Computed band gap, mean nearest-neighbour distance and surface energy of selected films with (11-20) faces

For this report I calculated the band gap, mean nearest-neighbour distance and surface energy of 11 films with (11-20) faces, using LDA in GPAW, and the results are gathered in the table below.

| crystal | crystal structure | film | band gap (eV) | mean nearest-neighbour distance (Å) | surface energy (J/m²) |
|---|---|---|---|---|---|
| Al2PN(11-20) | P3m1 | 5.2 Å | 1.4 | 1.954 | 0.9 |
| LiBSe2(11-20) | P3m1 | 7.0 Å | 1.3 | 2.064 | -0.1 |
| Si3Ge2C(11-20) | P3m1 | 3.6 Å | 0.6 | 2.066 | 0.7 |
| Ge3C(11-20) | R3m | 5.4 Å | 0.0 | 2.073 | 0.9 |
| TaNbC2(11-20) | R-3m | 6.3 Å | 0.0 | 2.102 | 3.7 |
| Al2SbAs(11-20) | R3m | 18.7 Å | 0.5 | 2.485 | 0.7 |
| PtTe2(11-20) | CdI2 type | 4.1 Å | 0.0 | 2.522 | 0.8 |
| InAgAsI(11-20) | R3m | 6.5 Å | 0.9 | 2.590 | 0.4 |
| In2SbAs(11-20) | R3m | 4.4 Å | 1.2 | 2.613 | 0.5 |
| TaPbSe2(11-20) | P-6m2 | 5.1 Å | 0.0 | 2.619 | 1.1 |
| LuAuGe(11-20) | P6_3mc | 6.5 Å | 0.0 | 2.714 | 1.6 |

In most cases a higher surface energy goes with a smaller band gap. Al2PN(11-20) goes against this. Its surface energy is higher than that of Si3Ge2C(11-20) (0.9 J/m² against 0.7 J/m²), yet its band gap is larger (1.4 eV against 0.6 eV).